Calculated Poisson's ratio, Debye temperature and Young's modulus of crystals that contain zirconium

The table below lists the Poisson's ratio, Debye temperature and Young's modulus of 19 crystals that contain zirconium, calculated with MACE-MPA-0 in MACE.

```
crystal       structure  Poisson's ratio  elastic Debye temperature (K)  Young's modulus (GPa)
Zr3Hf2N5           C2/m            0.285                         531.71                    335
ZrHf3N4           Pm-3m            0.302                         472.72                    327
ZrTaSi4              P2            0.254                         535.75                    282
Zr4MoN5            R-3m            0.315                         537.82                    264
Zr3Hf2O10          C2/m            0.331                         507.52                    240
ZrHfSiGeO8          I-4            0.317                         564.74                    239
ZrNb3C2N2            Pm            0.363                         504.54                    238
Zr4Nb2N3           C2/m            0.314                         464.14                    225
Zr2MoN3            Immm            0.354                         479.78                    218
Zr5As3C2           R-3m            0.261                         454.82                    216
ZrPdSi            P-62m            0.281                         418.76                    200
ZrHf2Si2GeN8         C2            0.318                         454.96                    174
ZrHfSiGe         P4/mmm            0.271                         336.62                    149
KZr2AlO6          Fm-3m            0.321                         515.66                    148
SrZr2PbO6          Pmm2            0.324                         382.80                    134
Zr4H7O            P-43m            0.357                         462.42                    131
Y2ZrHfO7             Cm            0.371                         312.00                     78
BaZrAl4SiGe3         Pm            0.312                         301.36                     74
Ba2ZrTiSe6        Fm-3m            0.311                         228.92                     60
```

There is a general tendency for the Debye temperature to be higher in crystals whose Young's modulus is higher, with some departures. One departure from the trend: Zr4Nb2N3 has a higher Young's modulus than KZr2AlO6 (225 GPa versus 148 GPa), while its Debye temperature is lower (464.14 K versus 515.66 K). For the 7 crystals that contain nitrogen, the Young's modulus averages 254 GPa. The remaining crystals average 163 GPa.